The table lists 9 point defects in crystals that contain oxygen with their change in volume per atom, distance to the site's neighbours and gap between filled and empty levels. All values were calculated with PBE in Quantum ESPRESSO.

```
crystal    crystal structure                      defect  change in volume (%)  mean distance to neighbours (Å)  gap between filled and empty levels (eV)
MgZnO2                  P3m1  Cl-doped, cell of 36 atoms                 4.419                            2.422                                     0.000
TiGeO4                  Cmmm  Nb-doped, cell of 24 atoms                 1.883                            1.998                                     0.000
TiO2                I4_1/amd   F-doped, cell of 30 atoms                 0.708                            2.138                                     0.000
ZrO2                  P2_1/c                    12.5% Nb                -0.845                            2.139                                     0.165
ScGaIn2O6                 R3  Sn-doped, cell of 40 atoms                 2.539                            2.124                                     0.000
GaBO3                   R-3c                     4.17% N                 0.516                            1.463                                     1.584
La2YAlO6                 R-3                     8.33% N                 0.961                            2.015                                     0.599
Hf3GeO8                P-43m                    8.33% Zr                 0.133                            2.237                                     4.122
Y2O3                    Ia-3  Sc-doped, cell of 40 atoms                -1.307                            2.182                                     4.105
```

As a tendency, the gap between filled and empty levels is smaller in crystals whose change in volume per atom is larger. GaBO3 with 4.17% N and ZrO2 with 12.5% Nb break the tendency. With 0.516 %, GaBO3 with 4.17% N has a larger change in volume per atom than ZrO2 with 12.5% Nb, which has -0.845 %. Yet the gap between filled and empty levels of GaBO3 with 4.17% N, 1.584 eV, is larger than that of ZrO2 with 12.5% Nb, 0.165 eV.